Listed here are 11 point defects in crystals that contain sulfur together with their maximum atomic spin moment and maximum gap near the Fermi level, each obtained from a PBEsol calculation in VASP.

\begin{tabular}{lrrrr}
\hline
crystal & crystal structure & defect & max. spin moment of an atom (μB) & max. gap near the Fermi level (eV) \\
\hline
CrAuS2 & R-3m & C interstitial, cell of 33 atoms & 2.77 & 0.3 \\
FeS2 & Pa-3 & 12.5\% P & 0.33 & 0.2 \\
MgCdSeS & P3m1 & Cu-doped, cell of 36 atoms & 0.31 & 1.2 \\
LiGaSeS & Pmn2\_1 & 12.5\% As & 0.30 & 0.3 \\
SnS2 & – & P-doped, sheet, cell of 36 atoms & 0.29 & 1.0 \\
Na2Zn2S3 & P2\_1/c & Pb-doped, cell of 28 atoms & 0.26 & 1.9 \\
SiSnSe2S2 & C2 & 25\% Cl & 0.24 & 0.8 \\
AlAgS2 & I-42d & As-doped, cell of 32 atoms & 0.23 & 1.2 \\
BeSO4 & I-4 & F interstitial, cell of 31 atoms & 0.19 & 6.5 \\
MoS2 & – & 7.14\% P, sheet & 0.11 & 1.6 \\
PtS2 & – & 8.33\% Al, sheet & 0.03 & 1.7 \\
\hline
\end{tabular}

On the whole, the maximum gap near the Fermi level runs against the maximum atomic spin moment. Where the maximum atomic spin moment is larger, the maximum gap near the Fermi level is usually smaller. Among the crystals that break the pattern are Cu-doped MgCdSeS and SiSnSe2S2 with 25% Cl, where a larger maximum atomic spin moment for Cu-doped MgCdSeS (0.31 μB against 0.24 μB) goes with a larger maximum gap near the Fermi level (1.2 eV against 0.8 eV). Of the crystals in the table, the F interstitial in BeSO4 has the largest maximum gap near the Fermi level, at 6.5 eV, and FeS2 with 12.5% P has the smallest, at 0.2 eV.